Below are the shear modulus, band gap, bulk modulus and volume per atom for 14 crystals of three elements. All values are my own calculations, done with optB88-vdW in SIESTA.

```
crystal	shear modulus (GPa)	band gap (eV)	bulk modulus (GPa)	volume per atom (Å³)
Si2CO6 (C2)	58.4	6.1	94	10.150
Li2AgI3 (Cmc2_1)	3.6	3.1	18	34.265
Al3InN4 (P-43m)	96.2	2.6	167	11.940
YAlN2 (P3m1)	40.2	2.0	130	14.469
AlIO (Pmmn)	29.6	1.9	47	19.998
NaNbO2 (P6_3/mmc)	107.5	1.5	154	11.127
Ge3SnS4 (Pm)	17.5	1.0	25	23.122
Sc4GeTe7 (P-3m1)	24.2	0.6	42	29.929
AlIn3N4 (P-43m)	58.7	0.5	131	14.760
Sr3SnO (Pm-3m)	39.4	0.0	50	27.219
In4Sb3P (P-43m)	19.9	0.0	42	34.005
NbSiC2 (P6_3mc)	93.2	0.0	187	12.638
Y4PN3 (Pm-3m)	98.7	0.0	129	16.922
In2SbP (P3m1)	20.6	0.0	44	31.732
```

NaNbO2 has the highest shear modulus in the table, 107.5 GPa, and Li2AgI3 has the lowest shear modulus, 3.6 GPa. Sorting by bulk modulus roughly sorts by shear modulus too, since higher bulk moduli tend to come with higher shear moduli. An exception is AlIn3N4: its bulk modulus is higher than that of Y4PN3 (131 GPa against 129 GPa), yet its shear modulus is lower (58.7 GPa against 98.7 GPa). Similar bulk modulus does not mean similar shear modulus here: YAlN2 (130 GPa, 40.2 GPa) and Y4PN3 (129 GPa, 98.7 GPa). Mean shear modulus: 73.5 GPa for the 4 crystals that contain nitrogen, 41.4 GPa for the others.